## Computed formation energy, mean nearest-neighbour distance and density for crystals that contain niobium

Using SevenNet at the SevenNet-0 level, I obtained the formation energy, mean nearest-neighbour distance and density for 12 crystals that contain niobium, as tabulated below. I list the mean atomic mass for reference. It follows from the chemical formula rather than from the calculations.

<table>
<tr><th>crystal</th><th>mean atomic mass (u)</th><th>formation energy (eV/atom)</th><th>mean nearest-neighbour distance (Å)</th><th>density (g/cm³)</th></tr>
<tr><td>Nb4NiSn (P4/mcc)</td><td>91.5</td><td>-0.035</td><td>2.612</td><td>8.51</td></tr>
<tr><td>ScNbFe4 (F-43m)</td><td>60.2</td><td>-0.278</td><td>2.566</td><td>7.39</td></tr>
<tr><td>BaNbO3 (cubic perovskite)</td><td>55.6</td><td>-2.807</td><td>2.250</td><td>6.44</td></tr>
<tr><td>NbWC2 (Imm2)</td><td>75.2</td><td>-0.117</td><td>2.241</td><td>11.20</td></tr>
<tr><td>ZrHfTaNb2N5 (Imm2)</td><td>70.7</td><td>-1.278</td><td>2.204</td><td>10.23</td></tr>
<tr><td>Hf2Ti2NbC2N3 (Imm2)</td><td>61.2</td><td>-1.390</td><td>2.200</td><td>9.20</td></tr>
<tr><td>Ba3SrNb2O9 (P6_3/mmc)</td><td>55.3</td><td>-2.887</td><td>2.187</td><td>5.31</td></tr>
<tr><td>BaSrScNbO6 (R3)</td><td>45.9</td><td>-3.112</td><td>2.172</td><td>5.43</td></tr>
<tr><td>ScNb2VB4 (P1)</td><td>40.6</td><td>-0.727</td><td>2.094</td><td>5.97</td></tr>
<tr><td>ZrNb3O8 (Pmm2)</td><td>41.5</td><td>-2.542</td><td>1.964</td><td>3.54</td></tr>
<tr><td>NbV2N3 (P-6)</td><td>39.5</td><td>-0.784</td><td>1.960</td><td>6.29</td></tr>
<tr><td>NbAlO4 (P2_1/c)</td><td>30.6</td><td>-2.600</td><td>1.904</td><td>5.31</td></tr>
</table>

The mean nearest-neighbour distance ranges from 1.904 Å for NbAlO4 to 2.612 Å for Nb4NiSn. In general, the mean nearest-neighbour distance is larger where the mean atomic mass is higher, although the trend is not strict. Compare NbWC2 and ScNbFe4. The mean atomic mass of NbWC2 is higher (75.2 u against 60.2 u), but its mean nearest-neighbour distance is smaller (2.241 Å against 2.566 Å), contrary to the tendency.